### Table of minimum direct gaps for crystals that contain gallium

I used the unnamed code with PBEsol0 to calculate the minimum direct gaps of 14 crystals that contain gallium. The table collects the results. For the structures I relied on a prior relaxation with r2SCAN. The mean atomic mass in the table is not a calculated result. It follows from the formula.

```
crystal,structure,mean atomic mass (u),minimum direct gap (eV)
YGaBN3,P3m1,35.2,3.4
GaInP2,Pmn2_1,61.6,2.4
ScGaBN3,P3m1,27.9,4.6
LuAlGa2O6,Cm,43.7,5.0
ScAlGa4N6,Cm,36.2,4.3
GaInAs2,Pmn2_1,83.6,1.2
GaInSb2,Pmn2_1,107.0,0.9
GaInBN3,P3m1,39.6,2.7
Sc2GaN3,P-3m1,33.6,3.9
AlGaIn2Sb4,Cm,101.7,1.3
AlGaBN3,P3m1,24.9,5.4
ScAlGa2O6,Cm,30.7,5.5
AlGa2InO6,Cm,37.7,4.5
GaInN2,Pmn2_1,53.1,2.0
```

No crystal here has a minimum direct gap above that of ScAlGa2O6 (5.5 eV) or below that of GaInSb2 (0.9 eV). Where the minimum direct gap is larger, the mean atomic mass tends to be lower. The tendency does not hold for LuAlGa2O6 and YGaBN3. The minimum direct gap of LuAlGa2O6 is larger (5.0 eV against 3.4 eV), but its mean atomic mass (43.7 u) is higher than that of YGaBN3 (35.2 u). Averaged over the 7 crystals that contain indium, the minimum direct gap is 2.1 eV. For the rest it is 4.6 eV.

Whether all of these crystals can actually be made is not settled by calculations like these, and some exist only on paper.